# Crystals that contain vanadium: computed net spin moment per atom, degree of spin polarisation near the Fermi level and density of states near the Fermi level

For 12 crystals that contain vanadium, the net spin moment per atom, degree of spin polarisation near the Fermi level and density of states near the Fermi level given here come from LDA calculations run in GPAW. All crystal structures are those relaxed with rev-vdW-DF2 before the present runs. The mean atomic mass is not a calculated result but follows from the formula.

| crystal | structure | net moment per atom (μB) | degree of spin polarisation (%) | mean atomic mass (u) | DOS within 0.2 eV of the Fermi level (states/eV per atom) |
|---|---|---|---|---|---|
| NbVTe2Se2 | P-6m2 | 0.12 | 3.6 | 92.8 | 0.9 |
| ZrVMoS6 | P3m1 | 0.10 | 12.2 | 47.8 | 0.4 |
| NbVSe4 | P-6m2 | 0.10 | 15.5 | 76.6 | 0.8 |
| VMoSe2S2 | P-6m2 | 0.06 | 16.8 | 61.5 | 0.6 |
| VMoTe2Se2 | P3m1 | 0.10 | 19.0 | 93.3 | 0.4 |
| VWSe3S | P3m1 | 0.11 | 29.0 | 84.0 | 0.4 |
| VMoTe3Se | P3m1 | 0.11 | 36.5 | 101.4 | 0.4 |
| ZrVPtSe6 | P3m1 | 0.13 | 62.3 | 90.1 | 0.4 |
| HfVTe4 | P2/m | 0.21 | 63.6 | 123.3 | 0.6 |
| VPtTe2Se2 | P3m1 | 0.23 | 71.6 | 109.9 | 0.5 |
| VSn2S6 | P-3m1 | 0.11 | 84.2 | 53.4 | 0.3 |
| VSbS3 | P3m1 | 0.40 | 89.1 | 53.8 | 0.4 |

Crystals with a higher degree of spin polarisation near the Fermi level mostly have a larger net spin moment per atom as well, though not without exception. The tendency does not hold for VMoTe2Se2 and NbVTe2Se2. With a higher degree of spin polarisation near the Fermi level (19.0 % against 3.6 %), VMoTe2Se2 still has a smaller net spin moment per atom (0.10 μB against 0.12 μB).